For 8 crystals of space group I-4m2, the bulk modulus, volume per atom and basal-plane lattice thermal conductivity at 300 K were calculated with PET-OMat-S, using UPET. The results are collected in the table that follows.

| crystal | bulk modulus (GPa) | volume per atom (Å³) | basal-plane lattice thermal conductivity at 300 K (W/(m K)) |
|---|---|---|---|
| AlIn2Sb2P | 47.93 | 30.88 | 16.1 |
| Al2InSb2As | 49.12 | 29.71 | 12.3 |
| Al3Sb2P | 56.65 | 26.78 | 25.4 |
| AlIn2P3 | 66.05 | 24.37 | 32.9 |
| AlGa2In2P5 | 69.49 | 22.96 | 35.7 |
| Al2GaP3 | 79.45 | 20.88 | 46.1 |
| GaB2SbAs2 | 88.05 | 18.56 | 55.8 |
| AlIn2N3 | 139.36 | 14.05 | 75.2 |

Sorted by bulk modulus, the crystals fall in exactly the reverse of their order by volume per atom, without a single exception.